### Point defects in crystals that contain cadmium compared by change in volume per atom, distance to the site's neighbours and substitution energy

This entry covers 15 point defects in crystals that contain cadmium. Their change in volume per atom, distance to the site's neighbours and substitution energy come from MACE-MPA-0 calculations run in MACE.

\begin{tabular}{lrrrrr}
\hline
crystal & crystal structure & defect & change in volume (\%) & mean distance to neighbours (Å) & substitution energy (eV) \\
\hline
Zn2CdS3 & P3m1 & Sb-doped, cell of 24 atoms & 1.2 & 2.676 & 2.08 \\
Zn2CdO3 & P3m1 & In-doped, cell of 24 atoms & 2.7 & 2.112 & -0.01 \\
ZrCd2O4 & spinel & N-doped, cell of 28 atoms & 0.5 & 2.042 & 4.16 \\
ZnCdTeSe & R3m & Cl-doped, cell of 28 atoms & 0.2 & 2.810 & -0.06 \\
Cd2SeS & P-4m2 & I-doped, +3\% biaxial strain in the (001) plane, cell of 32 atoms & 2.2 & 3.069 & 0.41 \\
CdHgTeS & P2 & Sb-doped, cell of 24 atoms & -0.1 & 2.871 & 0.69 \\
Zn3CdO4 & P3m1 & Li-doped, cell of 32 atoms & -1.2 & 2.035 & -0.32 \\
Cd3HgS4 & Amm2 & Ga-doped, cell of 32 atoms & -1.6 & 2.341 & -0.97 \\
Li4Mg3Cd & R-3m & Zn-doped, cell of 32 atoms & -2.1 & 2.842 & -0.15 \\
Cd3Te2Se & P3m1 & P-doped, cell of 36 atoms & -0.9 & 2.564 & 1.25 \\
ScCd3 & P6\_3/mmc & Lu-doped, cell of 24 atoms & 1.2 & 3.173 & -0.03 \\
CaCdBiF & P4/nmm & Sn-doped, cell of 32 atoms & -0.2 & 2.925 & 0.14 \\
ZnCdSeS & P3m1 & Al-doped, cell of 32 atoms & -2.0 & 2.396 & -0.62 \\
ZnCdSn2O6 & R3 & Al-doped, cell of 40 atoms & -1.6 & 1.936 & -3.04 \\
Zn5CdO6 & P3m1 & P-doped, cell of 36 atoms & 2.7 & 2.250 & 3.58 \\
\hline
\end{tabular}

The substitution energy ranges from −3.04 eV for Al-doped ZnCdSn2O6 up to 4.16 eV for N-doped ZrCd2O4. As a rule, the substitution energy and the change in volume per atom go up together here, though not in every case. P-doped Cd3Te2Se and Lu-doped ScCd3 go against this: P-doped Cd3Te2Se has a substitution energy of 1.25 eV and Lu-doped ScCd3 one of −0.03 eV, but the change in volume per atom is −0.9 % for P-doped Cd3Te2Se and 1.2 % for Lu-doped ScCd3, so that of P-doped Cd3Te2Se is smaller. The same break in the trend shows up for N-doped ZrCd2O4 and In-doped Zn2CdO3. Although N-doped ZrCd2O4 has the higher substitution energy of the two (4.16 eV versus −0.01 eV), its change in volume per atom (0.5 %) is smaller than that of In-doped Zn2CdO3 (2.7 %).

The defects carry no charge, and the energies assume atoms are exchanged with the pure elements.